## Static permittivity, mean nearest-neighbour distance, Poisson's ratio and refractive index for crystals that contain beryllium

For 9 crystals that contain beryllium, the static permittivity, mean nearest-neighbour distance, Poisson's ratio and refractive index were calculated in VASP at the PBE+D3(BJ) level and are listed in the table.

```
crystal   structure  static relative permittivity  mean nearest-neighbour distance (Å)  Poisson's ratio  long-wavelength refractive index
BeCl2          Ibam                             4                               2.0263           0.2445                             1.628
Be2BrCl3         Cm                             4                               2.0531           0.2464                             1.659
BeBrCl         Ima2                             4                               2.0802           0.2319                             1.694
Be2Br3Cl         Cm                             4                               2.1073           0.2422                             1.728
Be2PI          P3m1                             9                               2.1783           0.2405                             2.551
BeBr2          Ibam                             4                               2.1889           0.2368                             1.767
BeSnS2           Cm                            16                               2.1979           0.2384                             2.929
Be2AsI         P3m1                             9                               2.2506           0.2461                             2.579
Be4I5Br3         P1                             5                               2.2838           0.2267                             1.895
```

Across the table the mean nearest-neighbour distance ranges from 2.0263 Å for BeCl2 to 2.2838 Å for Be4I5Br3. There is a general tendency for the refractive index to be higher in crystals where the mean nearest-neighbour distance is larger. Be4I5Br3 and BeSnS2 break the pattern. Be4I5Br3 has the larger mean nearest-neighbour distance, 2.2838 Å to 2.1979 Å, but its refractive index is lower, 1.895 to 2.929. Similar mean nearest-neighbour distances do not imply similar refractive indices: BeBr2 and BeSnS2 have mean nearest-neighbour distances of 2.1889 Å and 2.1979 Å but refractive indices of 1.767 and 2.929.